The workflow computed Fermi velocity and density of states near the Fermi level for 9 crystals that contain zirconium. It used PBE+SOC as the method and Elk as the program. The results are collected in the following table. PBE was used for an earlier relaxation of the crystal structures. The column for mean atomic mass does not come from the calculations. It is derived from the formula of each crystal.

| crystal | mean Fermi velocity (×10⁵ m/s) | mean atomic mass (u) | DOS within 0.2 eV of the Fermi level (states/eV per atom) |
|---|---|---|---|
| ZrAlCu2 (Heusler) | 7.01 | 61.3 | 0.32 |
| ZrC (rock salt) | 5.41 | 51.6 | 0.15 |
| ZrCdCu2 (Heusler) | 5.33 | 82.7 | 0.36 |
| ZrCu2Hg (Heusler) | 5.32 | 104.7 | 0.35 |
| ZrCu2Au (Heusler) | 4.31 | 103.8 | 0.60 |
| ZrCu2Ag (Heusler) | 3.97 | 81.5 | 0.76 |
| ZrGa (WC type) | 3.28 | 80.5 | 1.22 |
| ZrHf (WC type) | 3.04 | 134.9 | 0.92 |
| YZr (WC type) | 2.54 | 90.1 | 1.50 |

The Fermi velocity and the density of states near the Fermi level mostly move in opposite directions. Where the Fermi velocity is higher, the density of states near the Fermi level is usually lower. Compare ZrAlCu2 with ZrC. The Fermi velocity is 7.01 ×10⁵ m/s for ZrAlCu2 and 5.41 ×10⁵ m/s for ZrC, so it is higher for ZrAlCu2. The density of states near the Fermi level is 0.32 states/eV per atom for ZrAlCu2 and 0.15 states/eV per atom for ZrC, which is higher for ZrAlCu2. Of the crystals in the table, 3 belong to the WC type. Their mean density of states near the Fermi level is 1.21 states/eV per atom. For the rest the mean is 0.42 states/eV per atom. Of all crystals in the table, YZr has the highest density of states near the Fermi level, with 1.50 states/eV per atom. ZrC has the lowest, with 0.15 states/eV per atom.